Data memo: electron affinity and band gap of sheets that contain iodine

The table lists the electron affinity and band gap of 19 sheets that contain iodine, calculated with HSE06@PBE in GPAW. The geometries used here come from an earlier relaxation with r2SCAN+D3(BJ).

| crystal | form | electron affinity (eV) | band gap (eV) |
|---|---|---|---|
| Mg3ICl5 | single layer | 1.77 | 6.1 |
| NbI2O | 3 layers | 3.81 | 1.7 |
| MgZnI4 | 2 layers | 3.90 | 2.9 |
| BiI3 | 2 layers | 3.71 | 3.2 |
| YSbI6 | 2 layers | 3.21 | 3.4 |
| MgI2 | 4 layers | 2.40 | 4.6 |
| BiSbI6 | 3 layers | 3.82 | 2.6 |
| ZnI2 | single layer | 2.83 | 3.8 |
| BiSbS2I2 | 2 layers | 3.78 | 2.3 |
| Mg4I5Br3 | single layer | 2.33 | 4.7 |
| SnPbI6 | single layer | 5.15 | 1.5 |
| LaI3 | 2 layers | 2.38 | 4.9 |
| HgI2 | 5 layers | 4.39 | 2.2 |
| PbI2 | single layer | 3.59 | 3.2 |
| Cd2I3Cl | 3 layers | 4.00 | 2.9 |
| BiIO | 3 layers | 4.53 | 2.3 |
| LaIO | single layer | 1.81 | 5.4 |
| CdI2 | 2 layers | 3.66 | 3.2 |
| SbI3 | 2 layers | 3.69 | 2.7 |

The electron affinity is largest for SnPbI6, at 5.15 eV, and smallest for Mg3ICl5, at 1.77 eV. Crystals with a larger band gap mostly have a smaller electron affinity. Compare Cd2I3Cl and BiSbS2I2. The band gap is 2.9 eV for Cd2I3Cl and 2.3 eV for BiSbS2I2, and the electron affinity is 4.00 eV for Cd2I3Cl and 3.78 eV for BiSbS2I2. The crystal with the larger band gap thus has the larger electron affinity, against the tendency. The comparison of BiIO with NbI2O gives another exception. The values of band gap are 2.3 eV for BiIO and 1.7 eV for NbI2O, and those of electron affinity are 4.53 eV and 3.81 eV. The band gap of BiIO is thus larger, while its electron affinity is larger. Averaged over the 4 crystals that contain magnesium, the electron affinity is 2.60 eV. Over the remaining crystals it is 3.62 eV.